Crystals that contain barium: band gap, mean nearest-neighbour distance and bulk modulus

We consider 12 crystals that contain barium. Their band gap, mean nearest-neighbour distance and bulk modulus were calculated with VASP at the PBEsol level and are listed below.

| crystal | structure | band gap (eV) | mean nearest-neighbour distance (Å) | bulk modulus (GPa) |
|---|---|---|---|---|
| Ba4Se3S | Pm-3m | 1.9 | 3.2495 | 42 |
| BaHfZn2 | P4/mmm | 0.0 | 2.9620 | 58 |
| BaHI | P4/nmm | 2.4 | 2.9356 | 29 |
| BaMg3S4 | Pm-3m | 1.1 | 2.8105 | 62 |
| BaSi2 | P6/mmm | 0.0 | 2.7284 | 57 |
| BaS2 | C2/c | 1.5 | 2.4446 | 40 |
| Ba6GeO8 | Fm-3m | 0.9 | 2.3544 | 83 |
| Ba2HfO4 | I4/mmm | 3.3 | 2.2431 | 121 |
| Ba2TaSnO6 | P4/mmm | 0.0 | 2.2094 | 135 |
| BaSrScTaO6 | F-43m | 3.1 | 2.1769 | 164 |
| Ba2TiTaO6 | P4/mmm | 0.0 | 2.1679 | 182 |
| Ba2TiSiO6 | Fm-3m | 2.3 | 2.0477 | 193 |

The bulk modulus is highest for Ba2TiSiO6, at 193 GPa, and lowest for BaHI, at 29 GPa. As the bulk modulus increases, the mean nearest-neighbour distance mostly decreases. Compare BaHfZn2 with BaS2. The bulk modulus is higher for BaHfZn2 (58 GPa, against 40 GPa), while the mean nearest-neighbour distance of BaHfZn2 is larger (2.9620 Å, against 2.4446 Å). For the 6 crystals that contain oxygen, the bulk modulus averages 146 GPa, against 48 GPa for the other crystals.